## Films that contain oxygen: calculated ionisation energy, electron affinity and band gap

Using r2SCAN+D3(BJ) as implemented in the unnamed plane-wave code, we computed the ionisation energy, electron affinity and band gap of 9 films that contain oxygen. The table below summarizes these values. Before these calculations, the structures had been relaxed with r2SCAN.

| crystal | crystal structure | film | ionisation energy (eV) | electron affinity (eV) | band gap (eV) |
|---|---|---|---|---|---|
| Nb2Cu3O8(001) | P-1 | 11.5 Å | 7.553 | 6.724 | 0.83 |
| Zn2CuAs2O8(001) | P-1 | 12.6 Å | 7.736 | 6.067 | 1.67 |
| Sr2HfSiO6(110) | Fm-3m | 10.9 Å | 5.300 | 3.547 | 1.75 |
| Ga2O3(001) | C2/m | 11.3 Å | 7.072 | 5.297 | 1.78 |
| SrBiIO2(100) | Cmcm | 11.7 Å | 6.238 | 4.201 | 2.04 |
| NbAlO4(010) | Pbcn | 16.9 Å | 7.076 | 3.975 | 3.10 |
| KSbO3(10-11) | R-3 | 18.2 Å | 5.020 | 1.814 | 3.21 |
| La3LuO6(010) | Cm | 7.7 Å | 4.221 | 0.986 | 3.24 |
| ZrTiO4(110) | C2/m | 7.4 Å | 7.387 | 3.669 | 3.72 |

The ionisation energy ranges from 4.221 eV for La3LuO6(010) up to 7.736 eV for Zn2CuAs2O8(001). There is a broad tendency for the ionisation energy to be higher in crystals whose electron affinity is larger. An exception is Ga2O3(001): its electron affinity is larger than that of ZrTiO4(110) (5.297 eV against 3.669 eV), yet its ionisation energy is lower (7.072 eV against 7.387 eV).